## Computed distance to the site's neighbours and change in volume per atom of some point defects in crystals that contain potassium

The table collects calculated distance to the site's neighbours and change in volume per atom for 11 point defects in crystals that contain potassium. The method was PBEsol, and the program Quantum ESPRESSO 7.5.

| crystal | crystal structure | defect | mean distance to neighbours (Å) | change in volume (%) |
|---|---|---|---|---|
| K2PdBr4 | P4/mmm | 25% Cu | 2.4091 | -0.3 |
| K2O | antifluorite | F-doped, cell of 24 atoms | 2.8974 | 4.4 |
| KH | rock salt | Cs-doped, cell of 32 atoms | 2.9549 | 2.9 |
| RbKAu2 | Heusler | 25% Ba | 3.2433 | -0.4 |
| KCu4S3 | P4/mmm | Se-doped, cell of 32 atoms | 2.5164 | 1.0 |
| Rb2KAlF6 | Fm-3m | Hg-doped, cell of 40 atoms | 2.5133 | 0.7 |
| KCoO2 | P4/nmm | Ca-doped, cell of 32 atoms | 2.3740 | -2.5 |
| KCrS2 | R-3m | 14.3% Sr | 2.9779 | -1.6 |
| KLaO2 | R-3m | 25% Zr | 2.1596 | -6.5 |
| KCuF3 | cubic perovskite | 14.3% Au | 2.1853 | 4.4 |
| KBe2BO3F2 | R32 | As-doped, cell of 36 atoms | 1.9769 | 9.2 |

In this table, change in volume per atom and distance to the site's neighbours show no clear relation to each other. The largest change in volume per atom in the table belongs to As-doped KBe2BO3F2, at 9.2 %, and the smallest to KLaO2 with 25% Zr, at -6.5 %. Dividing the table into the 3 crystals that contain fluorine and those that do not gives mean change in volume per atom values of 4.8 % and -0.4 % respectively.